Calculated formation energy, shear modulus, bulk modulus and lattice parameter a for 8 crystals of space group P2/m that contain copper (PET-OMat-S, UPET). Calculations of this kind say nothing about whether each crystal can actually be made, and some of them are known only on paper.

```
crystal      formation energy (eV/atom)  shear modulus (GPa)  bulk modulus (GPa)  a (Å)
NiCuSe2S2                         -0.15                16.01               79.32  4.881
CoNiCuAgSn4                       -0.06                24.89               85.09  5.243
In6CoCu2Pd3                       -0.25                36.64               88.77  5.387
Zr3HfCu2                          -0.14                43.91              104.65  6.071
CoCu2Ag                            0.27                47.25              130.84  4.587
Al5Cu2Ru3                         -0.57                90.35              161.72  6.539
Al5Ni2CuRu2                       -0.62                86.28              163.18  6.444
Co5NiCu2                           0.07                80.75              182.94  4.321
```

Of all entries, Al5Cu2Ru3 shows the highest shear modulus (90.35 GPa) and NiCuSe2S2 the lowest (16.01 GPa). On the whole, crystals with a higher shear modulus also have a higher bulk modulus, though not without exception. Against the trend, Al5Cu2Ru3 has a bulk modulus of 161.72 GPa, lower than the 182.94 GPa of Co5NiCu2, even though its shear modulus of 90.35 GPa is higher than the 80.75 GPa of Co5NiCu2.